Calculated values of volume per atom and density across crystals of space group Imm2

This table summarises the volume per atom and density of 9 crystals of space group Imm2. Each value comes from a GFN1-xTB calculation run in tblite.

```
crystal,volume per atom (Å³),density (g/cm³)
NbW3S8,16.887,7.382
Ge5Sn,25.398,5.251
In5AsP4,26.865,4.777
Al3GaInAs5,22.903,4.641
AlGa2InAsP3,23.021,4.049
Ga5AsP4,22.762,3.994
Si3Sn,24.106,3.495
Si3Ge2,22.869,3.333
Al5AsP4,21.455,2.583
```

At 26.865 Å³, the volume per atom of In5AsP4 is the largest in the set. At the other end, NbW3S8 has a volume per atom of 16.887 Å³. In this table, the density and the volume per atom show no clear relationship. Dividing the mean atomic mass by the volume per atom gives the density. The factor 1.6605 converts from u per Å³ to g/cm³. Along Al5AsP4 21.455 Å³, Ga5AsP4 22.762 Å³, In5AsP4 26.865 Å³, one element moves down its group and the volume per atom grows at each step.